## Table of mean nearest-neighbour distance and density for crystals that contain sulfur

This table collects calculated values of mean nearest-neighbour distance and density for 12 crystals that contain sulfur. The calculations used PET-OMat-S+D3(BJ) as implemented in UPET. Unlike the other columns, the mean atomic mass requires no calculation beyond the formula.

```
crystal     structure  mean nearest-neighbour distance (Å)  mean atomic mass (u)  density (g/cm³)
GeSeS      I2_12_12_1                               2.2929                 61.22              4.1
AlInSeS          P3m1                               2.4949                 63.21              4.2
Zn2CdS3          Imm2                               2.3617                 56.56              4.4
CdZnS2           Ima2                               2.3841                 60.48              4.5
Zn5Se2S3           C2                               2.3541                 58.10              4.7
BeCdSeS           R3m                               2.2258                 58.11              4.7
Hf2TiSnS8          Cm                               2.4915                 65.00              5.1
CaBiS2F        P4/nmm                               2.5150                 66.44              5.2
Sn2Se3S          P3m1                               2.6910                 84.40              5.6
BiSbS2Br2      Pmn2_1                               2.7155                 92.44              5.8
Mo4Se3S5           Cm                               2.4278                 65.08              5.9
HfSnSe2S2        P3m1                               2.6101                 86.54              6.1
```

At 2.7155 Å, the mean nearest-neighbour distance of BiSbS2Br2 is the largest in the table. At the other end stands BeCdSeS, with 2.2258 Å. Crystals with a larger mean nearest-neighbour distance tend to have a higher mean atomic mass as well.

The tendency does not hold for AlInSeS and Mo4Se3S5. Although the mean nearest-neighbour distance is larger for AlInSeS, at 2.4949 Å compared with 2.4278 Å, its mean atomic mass of 63.21 u is lower than the 65.08 u of Mo4Se3S5. The tendency also fails for Zn2CdS3 and GeSeS. The mean nearest-neighbour distance is larger for Zn2CdS3 (2.3617 Å) than for GeSeS (2.2929 Å). The mean atomic mass, by contrast, is lower for Zn2CdS3 (56.56 u) than for GeSeS (61.22 u).